# Films with (110) faces that contain calcium: work function, density of states near the Fermi level, surface energy and band gap

Calculations with PBEsol, performed in Quantum ESPRESSO 7.5, yield the work function, density of states near the Fermi level, surface energy and band gap of the 6 films with (110) faces that contain calcium listed below.

```
crystal        crystal structure    film  work function (eV)  DOS within 0.2 eV of the Fermi level (states/eV per atom)  surface energy (J/m²)  band gap (eV)
CaHfZnIr(110)              F-43m   4.7 Å               3.074                                                      1.123                  0.843           0.00
BaCaSi4(110)              C222_1  19.5 Å               2.735                                                      0.269                  0.767           0.00
CaHg(110)              CsCl type  10.5 Å               3.274                                                      0.706                  0.677           0.00
Ca(110)                      fcc  13.5 Å               2.821                                                      1.394                  0.591           0.00
BaSrCa8(110)                P4/m  12.4 Å               2.755                                                      1.342                  0.569           0.00
BaCa(110)              CsCl type  16.4 Å               2.525                                                      1.673                  0.415           0.00
```

The surface energy ranges from 0.415 J/m² for BaCa(110) to 0.843 J/m² for CaHfZnIr(110). A higher surface energy goes, as a rule, with a lower density of states near the Fermi level. Of CaHfZnIr(110) and BaCaSi4(110), it is CaHfZnIr(110) that has the higher surface energy (0.843 J/m², against 0.767 J/m² for BaCaSi4(110)). Its density of states near the Fermi level, however, is higher: 1.123 states/eV per atom against 0.269 states/eV per atom.